## Computed maximum shift of a host atom and defect formation energy for a set of hydrogen interstitials

Listed in the table are the maximum shift of a host atom and defect formation energy of 13 hydrogen interstitials, computed with PBE using the CP2K code.

| crystal | crystal structure | defect | max. shift of a host atom (Å) | defect formation energy (eV) |
|---|---|---|---|---|
| GeO2 | P4_2/mnm | H interstitial, cell of 25 atoms | 0.25 | 1.15 |
| SiSn3O8 | Cmmm | H interstitial, cell of 25 atoms | 0.34 | 0.34 |
| CrF3 | R-3c | H interstitial, cell of 33 atoms | 0.31 | 1.18 |
| Cs2InAgBr6 | Fm-3m | H interstitial, cell of 31 atoms | 0.67 | 0.91 |
| Si | diamond | H interstitial, cell of 33 atoms | 0.43 | 1.60 |
| CaGaGeH | P3m1 | H interstitial, cell of 37 atoms | 0.15 | 1.12 |
| Li3Pb | Fm-3m | H interstitial, cell of 33 atoms | 0.17 | 0.40 |
| Ru | fcc | H interstitial, cell of 28 atoms | 0.04 | 0.17 |
| SnO2 | P4_2/mnm | H interstitial, cell of 25 atoms | 0.37 | 0.08 |
| HfB2 | P6/mmm | H interstitial, +1.6% biaxial strain in the (0001) plane, cell of 25 atoms | 0.06 | 1.71 |
| Si3Ge13 | Cm | H interstitial, cell of 33 atoms | 0.66 | 1.11 |
| Si2Ge | C2/m | H interstitial, cell of 37 atoms | 0.54 | 1.37 |
| ReWO6 | P4/mmm | H interstitial, cell of 33 atoms | 0.14 | 1.83 |

Of all the crystals in the table, the H interstitial in ReWO6 has the highest defect formation energy, at 1.83 eV, and the H interstitial in SnO2 the lowest defect formation energy, at 0.08 eV. In this table the maximum shift of a host atom and the defect formation energy show no clear relation to each other. Two conventions apply to the defects: they are neutral, and their energies are for atoms exchanged with the pure elements.